# Outward shift of the neighbours and maximum atomic spin moment of tin vacancies

The table lists the calculated outward shift of the neighbours and maximum atomic spin moment of 17 tin vacancies, obtained with PBE in VASP 6.6.1.

| crystal | crystal structure | defect | mean outward shift of neighbours (Å) | max. spin moment of an atom (μB) |
|---|---|---|---|---|
| ZnCdSn2O6 | R3 | Sn vacancy (site 2 of 2), cell of 39 atoms | 0.298 | 0.5 |
| MnSnO3 | R-3 | Sn vacancy, cell of 39 atoms | 0.253 | 4.4 |
| MgZnSn2O6 | R3 | Sn vacancy (site 2 of 2), cell of 39 atoms | 0.240 | 0.5 |
| HfSnO4 | Cmmm | Sn vacancy, +1.6% biaxial strain in the (100) plane, cell of 23 atoms | 0.238 | 0.6 |
| CdSnO3 | R-3 | Sn vacancy, cell of 29 atoms | 0.237 | 0.7 |
| MoSnO4 | Cmmm | Sn vacancy, cell of 23 atoms | 0.236 | 0.9 |
| Sn3N4 | Fd-3m | Sn vacancy (6-fold site), cell of 27 atoms | 0.159 | 0.4 |
| Zn2GeSnO6 | R3 | Sn vacancy, cell of 39 atoms | 0.144 | 0.3 |
| Ba2SrSn3O9 | P-3m1 | Sn vacancy (site 1 of 2), cell of 29 atoms | 0.117 | 0.5 |
| SnSiO4 | I4_1/amd | Sn vacancy, cell of 35 atoms | 0.117 | 0.5 |
| HfSiGe2Sn4O16 | Fmmm | Sn vacancy (site 1 of 2), cell of 23 atoms | 0.102 | 0.4 |
| SiSn3O8 | C2/m | Sn vacancy (site 1 of 2), cell of 35 atoms | 0.078 | 0.5 |
| Si3Sn2C5 | Cm | Sn vacancy (site 1 of 2), cell of 29 atoms | 0.076 | 0.4 |
| GeSnO4 | Pnc2 | Sn vacancy, cell of 23 atoms | 0.029 | 0.5 |
| MgSnP2 | I-42d | Sn vacancy, cell of 31 atoms | −0.027 | 0.2 |
| Zn2HgSn3P6 | P-4m2 | Sn vacancy (site 2 of 2), cell of 23 atoms | −0.076 | 0.0 |
| Si2Sn | P3m1 | Sn vacancy (site 2 of 2), cell of 23 atoms | −0.533 | 0.0 |

The Sn vacancy in ZnCdSn2O6 has the largest outward shift of the neighbours in the table, at 0.298 Å, and the Sn vacancy in Si2Sn the smallest, at −0.533 Å. Maximum atomic spin moment and outward shift of the neighbours tend to rise together, a larger maximum atomic spin moment mostly going with a larger outward shift of the neighbours.

The Sn vacancy in GeSnO4 departs from this: its maximum atomic spin moment is larger than that of the Sn vacancy in Zn2GeSnO6 (0.5 μB against 0.3 μB), yet its outward shift of the neighbours is smaller (0.029 Å against 0.144 Å). A second deviation occurs between the Sn vacancy in MoSnO4 and the Sn vacancy in ZnCdSn2O6, where the larger maximum atomic spin moment belongs to the Sn vacancy in MoSnO4 (0.9 μB against 0.5 μB) but the outward shift of the neighbours of the Sn vacancy in MoSnO4, 0.236 Å, is smaller than that of the Sn vacancy in ZnCdSn2O6, 0.298 Å. For the 12 crystals that contain oxygen, the mean outward shift of the neighbours is 0.174 Å, against −0.080 Å for the others.